## Calculated maximum atomic spin moment and substitution energy across nitrogen-doped crystals

We run Quantum ESPRESSO with PBE on 13 nitrogen-doped crystals and report their calculated maximum atomic spin moment and substitution energy in the table.

```
crystal    crystal structure                     defect  max. spin moment of an atom (μB)  substitution energy (eV)
TiV3O8                  Cmmm  N-doped, cell of 24 atoms                             0.882                      2.94
Ga2O3                   C2/m  N-doped, cell of 30 atoms                             0.600                      4.19
Ta2Pb2O7               Fd-3m  N-doped, cell of 44 atoms                             0.423                      4.54
SiSn3O8                 Cmmm  N-doped, cell of 24 atoms                             0.622                      4.17
HfZnFe2O6                 R3  N-doped, cell of 40 atoms                             3.483                      3.76
V2Cd2O7                 C2/m  N-doped, cell of 33 atoms                             0.447                      4.73
MgZnO2                  P3m1  N-doped, cell of 36 atoms                             0.481                      5.67
WO3                ReO3 type  N-doped, cell of 32 atoms                             0.498                      4.71
ZnGaTlO4                 R3m  N-doped, cell of 28 atoms                             0.391                      4.42
Mg2Zn3O5                C2/m  N-doped, cell of 30 atoms                             0.305                      4.85
TaNbO5                Pmn2_1  N-doped, cell of 28 atoms                             0.534                      4.59
ZnCr2O4             I4_1/amd  N-doped, cell of 28 atoms                             2.357                      3.23
PbO2                P4_2/mnm  N-doped, cell of 24 atoms                             0.803                      4.11
```

- Where the substitution energy is higher, the maximum atomic spin moment is usually smaller.
- One exception involves N-doped MgZnO2 and N-doped ZnGaTlO4. The substitution energy of N-doped MgZnO2 is higher (5.67 eV against 4.42 eV), but its maximum atomic spin moment is larger (0.481 μB against 0.391 μB).
- The substitution energy reaches its maximum for N-doped MgZnO2 (5.67 eV) and its minimum for N-doped TiV3O8 (2.94 eV).

Defect energies refer to neutral defects, with atoms exchanged with the pure elements.